The table below lists electron affinity, mean nearest-neighbour distance and ionisation energy for 10 films with (001) faces that contain tellurium, all calculated with PBEsol in the unnamed code.

| crystal | crystal structure | film | electron affinity (eV) | mean nearest-neighbour distance (Å) | ionisation energy (eV) |
|---|---|---|---|---|---|
| Rh4As3PTe4(001) | – | 12 Å, P at the surface | 4.76 | 2.449 | 4.8 |
| FeSbTe(001) | P2_1/c | 17.6 Å | 4.54 | 2.472 | 4.7 |
| RhAsTe(001) | – | 12 Å, As at the surface | 4.70 | 2.477 | 4.8 |
| Rh4SbAs3Te4(001) | – | 12 Å, Sb at the surface | 4.63 | 2.494 | 4.8 |
| Rh4BiAs3Te4(001) | – | 12 Å, Bi at the surface | 4.41 | 2.500 | 4.5 |
| GeTe(001) | P4/nmm | 8.8 Å | 4.09 | 2.768 | 4.5 |
| Te11Se(001) | C2 | 5.9 Å | 4.95 | 2.927 | 5.4 |
| Pb2TeSe(001) | C2/m | 7.3 Å | 3.88 | 2.938 | 4.2 |
| Sr5TeSe4(001) | I4/m | 9.4 Å | 2.45 | 3.077 | 4.5 |
| Sn2PbTe3(001) | – | 10 Å, Sn at the surface | 4.00 | 3.086 | 4.3 |

In this set the ionisation energy is highest for Te11Se(001) (5.4 eV) and lowest for Pb2TeSe(001) (4.2 eV). A higher ionisation energy goes, on the whole, with a larger electron affinity. Against the trend, Sr5TeSe4(001) combines a higher ionisation energy than Sn2PbTe3(001) (4.5 eV versus 4.3 eV) with a smaller electron affinity (2.45 eV versus 4.00 eV).